Point defects in crystals that contain titanium compared by change in volume per atom and distance to the site's neighbours

Below are change in volume per atom and distance to the site's neighbours of 16 point defects in crystals that contain titanium, calculated with PBEsol using VASP.

| crystal | crystal structure | defect | change in volume (%) | mean distance to neighbours (Å) |
|---|---|---|---|---|
| TiSiO4 | F-43m | 6.25% F | 1.83 | 1.8514 |
| BaSrTi2O6 | I4mm | Fe-doped, cell of 30 atoms | -2.19 | 1.9141 |
| TiSi2C3 | P6_3mc | 16.7% N | -1.46 | 1.9264 |
| HfTi3O8 | P2/m | Ta-doped, cell of 24 atoms | 1.96 | 1.9897 |
| Sr3Ti2O7 | I4/mmm | Hf-doped, cell of 24 atoms | 3.01 | 2.0472 |
| HfTiO4 | Pmn2_1 | N-doped, cell of 24 atoms | 0.46 | 2.0488 |
| Ti2MnNiO6 | R3 | Hf-doped, cell of 40 atoms | 1.44 | 2.0725 |
| BaTiO3 | R3m | 14.3% In | 1.97 | 2.1407 |
| ZrTiN2 | R-3m | 25% V | -0.88 | 2.1408 |
| Ti2Si3C5 | R3m | 16.7% In | 1.50 | 2.2010 |
| HfTi2N3 | I4/mmm | 25% Zr | 4.22 | 2.2074 |
| TiAl3CuPt | Amm2 | 25% Zn | 0.74 | 2.7496 |
| TiNbRu2 | P4/mmm | 25% Ag, +1% biaxial strain in the (001) plane | 0.17 | 2.7735 |
| Ti3Al | P6_3/mmc | Mn-doped, cell of 24 atoms | -1.54 | 2.7875 |
| Ti3TaSi4 | Pmmm | 8.33% Hf | 1.18 | 2.8112 |
| Ti3Al11W2 | P4mm | 4.55% Sn | 1.43 | 2.8357 |

The distance to the site's neighbours says little about the change in volume per atom here. The change in volume per atom ranges from -2.19 % for Fe-doped BaSrTi2O6 to 4.22 % for HfTi2N3 with 25% Zr.